For 7 sheets that contain tin I ran PBEsol+D3 calculations in GPAW 26.7.0. The table shows the resulting ionisation energy and electron affinity. I took the crystal structures from an earlier relaxation with PBE+D3(BJ) and did not relax them again.

```
crystal           form  ionisation energy (eV)  electron affinity (eV)
BaSnF4    single layer                   5.610                     1.5
SnSeS     single layer                   6.059                     5.2
SnPbI4        2 layers                   5.915                     3.9
SnS2      single layer                   6.693                     5.2
Mg2SnBr6  single layer                   6.338                     3.5
SnO           5 layers                   4.249                     4.1
GeSn2Se6      2 layers                   5.661                     5.3
```

I get the highest ionisation energy for SnS2, 6.693 eV, and the lowest ionisation energy for SnO, 4.249 eV. As far as I can tell, the ionisation energy doesn't follow the electron affinity here, in either direction.